## Calculated band gap and formation energy: crystals of space group C2/m

The table lists band gap and formation energy for 12 crystals of space group C2/m, calculated with PBE+D3(BJ) in CP2K. Mean atomic mass: from the formula, not from the calculations.

```json
[
  {"crystal": "Al2O3", "band gap (eV)": 4.651, "mean atomic mass (u)": 20.4, "formation energy (eV/atom)": -3.0610},
  {"crystal": "In2Si2O7", "band gap (eV)": 2.677, "mean atomic mass (u)": 36.2, "formation energy (eV/atom)": -2.2490},
  {"crystal": "Mg3SbAs", "band gap (eV)": 0.359, "mean atomic mass (u)": 53.9, "formation energy (eV/atom)": -0.4423},
  {"crystal": "Bi4SbBrO4", "band gap (eV)": 0.000, "mean atomic mass (u)": 110.2, "formation energy (eV/atom)": -0.8217},
  {"crystal": "Li2MgGeO4", "band gap (eV)": 3.266, "mean atomic mass (u)": 21.9, "formation energy (eV/atom)": -2.1684},
  {"crystal": "Bi4AsBrO4", "band gap (eV)": 0.000, "mean atomic mass (u)": 105.5, "formation energy (eV/atom)": -0.8344},
  {"crystal": "InSe", "band gap (eV)": 0.577, "mean atomic mass (u)": 96.9, "formation energy (eV/atom)": -0.4677},
  {"crystal": "LiBiI4", "band gap (eV)": 2.012, "mean atomic mass (u)": 120.6, "formation energy (eV/atom)": -1.0403},
  {"crystal": "ZnGeO3", "band gap (eV)": 1.239, "mean atomic mass (u)": 37.2, "formation energy (eV/atom)": -1.5084},
  {"crystal": "Hg6Si2O7", "band gap (eV)": 1.258, "mean atomic mass (u)": 91.4, "formation energy (eV/atom)": -1.2278},
  {"crystal": "LiBiCl4", "band gap (eV)": 2.823, "mean atomic mass (u)": 59.6, "formation energy (eV/atom)": -1.3658},
  {"crystal": "Mg5Sn2O7", "band gap (eV)": 1.064, "mean atomic mass (u)": 33.6, "formation energy (eV/atom)": -2.1330}
]
```

In most cases, the higher the formation energy, the smaller the band gap. Compare LiBiI4 and Mg5Sn2O7: formation energy -1.0403 eV/atom against -2.1330 eV/atom, band gap 2.012 eV against 1.064 eV. Here the higher formation energy comes with a band gap that is larger. Band gaps from PBE+D3(BJ) are usually underestimated relative to measurement.